The formation energy and band gap of 19 crystals of space group Cm that contain oxygen were computed at the PBE level with VASP. The table below gives the results. No calculation was needed for the mean atomic mass, which followed from the formula.

```json
[
  {"crystal": "Y2Sc2ZrHfO10", "formation energy (eV/atom)": -3.55, "band gap (eV)": 4.546, "mean atomic mass (u)": 43.59},
  {"crystal": "Y2ZrHfO7", "formation energy (eV/atom)": -3.43, "band gap (eV)": 3.810, "mean atomic mass (u)": 50.87},
  {"crystal": "Ca3Ti2SnO9", "formation energy (eV/atom)": -2.79, "band gap (eV)": 2.849, "mean atomic mass (u)": 31.91},
  {"crystal": "Rb6AlGaO6", "formation energy (eV/atom)": -1.73, "band gap (eV)": 2.440, "mean atomic mass (u)": 50.39},
  {"crystal": "Zn4GeSn3O12", "formation energy (eV/atom)": -1.39, "band gap (eV)": 1.539, "mean atomic mass (u)": 44.11},
  {"crystal": "Hf5SN5O", "formation energy (eV/atom)": -1.82, "band gap (eV)": 0.000, "mean atomic mass (u)": 84.21},
  {"crystal": "ZrWSb2O2", "formation energy (eV/atom)": -1.01, "band gap (eV)": 0.000, "mean atomic mass (u)": 91.76},
  {"crystal": "Co2HgO3", "formation energy (eV/atom)": -0.55, "band gap (eV)": 0.000, "mean atomic mass (u)": 61.08},
  {"crystal": "MgZnAl3InO8", "formation energy (eV/atom)": -2.44, "band gap (eV)": 2.573, "mean atomic mass (u)": 29.53},
  {"crystal": "Y2HfNbO7", "formation energy (eV/atom)": -3.22, "band gap (eV)": 0.000, "mean atomic mass (u)": 51.02},
  {"crystal": "V3MoO8", "formation energy (eV/atom)": -2.24, "band gap (eV)": 0.000, "mean atomic mass (u)": 31.40},
  {"crystal": "Ba3SrCl4O2", "formation energy (eV/atom)": -2.60, "band gap (eV)": 3.539, "mean atomic mass (u)": 67.34},
  {"crystal": "Ta3MoO8", "formation energy (eV/atom)": -2.39, "band gap (eV)": 0.000, "mean atomic mass (u)": 63.90},
  {"crystal": "LuY3O6", "formation energy (eV/atom)": -3.56, "band gap (eV)": 4.234, "mean atomic mass (u)": 53.77},
  {"crystal": "La3ScO6", "formation energy (eV/atom)": -3.42, "band gap (eV)": 3.079, "mean atomic mass (u)": 55.77},
  {"crystal": "MgCd2Co3O6", "formation energy (eV/atom)": -1.08, "band gap (eV)": 0.000, "mean atomic mass (u)": 43.49},
  {"crystal": "CdSn2O3", "formation energy (eV/atom)": -1.19, "band gap (eV)": 0.905, "mean atomic mass (u)": 66.30},
  {"crystal": "MgBeO2", "formation energy (eV/atom)": -2.56, "band gap (eV)": 4.321, "mean atomic mass (u)": 16.33},
  {"crystal": "BaSr3I4O2", "formation energy (eV/atom)": -2.24, "band gap (eV)": 3.296, "mean atomic mass (u)": 93.98}
]
```

The formation energy mostly fell as the band gap rose across the table. BaSr3I4O2 and Y2HfNbO7 went against this tendency. BaSr3I4O2 had the larger band gap (3.296 eV against 0.000 eV), yet its formation energy (−2.24 eV/atom) was higher than that of Y2HfNbO7 (−3.22 eV/atom).

Zn4GeSn3O12 and Ta3MoO8 formed a further exception. Zn4GeSn3O12 had the larger band gap (1.539 eV against 0.000 eV), yet its formation energy was higher (−1.39 eV/atom against −2.39 eV/atom). The mean formation energy was −3.44 eV/atom for the 4 crystals that contain yttrium and −1.96 eV/atom for all other entries.